## Computed maximum shift of a host atom, outward shift of the neighbours and defect formation energy of selected point defects in crystals that contain indium

The maximum shift of a host atom, outward shift of the neighbours and defect formation energy of 12 point defects in crystals that contain indium were computed with VASP 6.6.1, using PBEsol, and are shown in the following table.

| crystal | crystal structure | defect | max. shift of a host atom (Å) | mean outward shift of neighbours (Å) | defect formation energy (eV) |
|---|---|---|---|---|---|
| GaIn3N4 | P-43m | In-on-Ga antisite, cell of 32 atoms | 0.2 | 0.17 | 1.1 |
| GaIn2P3 | Imm2 | In-on-Ga antisite, cell of 30 atoms | 0.2 | 0.14 | 0.4 |
| AlInBiAs | Pmm2 | In-on-Al antisite, cell of 32 atoms | 0.2 | 0.14 | 0.2 |
| Sc3In2N5 | C2/m | In vacancy, cell of 29 atoms | 0.2 | 0.12 | 4.7 |
| Li2InAg | F-43m | In-on-Ag antisite, cell of 32 atoms | 0.1 | 0.08 | -0.1 |
| Al5InN6 | P3m1 | N vacancy (site 3 of 6), cell of 47 atoms | 0.1 | 0.03 | 5.3 |
| LiIn2CuSe4 | I-4 | Cu-on-Li antisite, cell of 32 atoms | 0.1 | -0.09 | 1.7 |
| Ga3In2N5 | R3m | N vacancy (site 1 of 5), cell of 29 atoms | 0.2 | -0.11 | 1.2 |
| GaInP2 | P-4m2 | P-on-In antisite, cell of 32 atoms | 0.1 | -0.11 | 2.2 |
| Ga3InSb4 | P-4m2 | Ga-on-In antisite, cell of 32 atoms | 0.1 | -0.13 | -0.1 |
| Al2Ga3InP6 | Pmm2 | P vacancy (site 3 of 4), cell of 23 atoms | 0.4 | -0.20 | 3.5 |
| YAl2InN4 | P-42m | Al-on-Y antisite, cell of 32 atoms | 0.3 | -0.25 | -0.2 |

No crystal in the table exceeds the outward shift of the neighbours of the In-on-Ga antisite in GaIn3N4, which is 0.17 Å, and none falls below that of the Al-on-Y antisite in YAl2InN4, which is -0.25 Å. Sorting the crystals by outward shift of the neighbours does not bring the maximum shift of a host atom into any recognisable order.

We treat the defects as neutral, and the energies given are for exchange of atoms with the pure elements.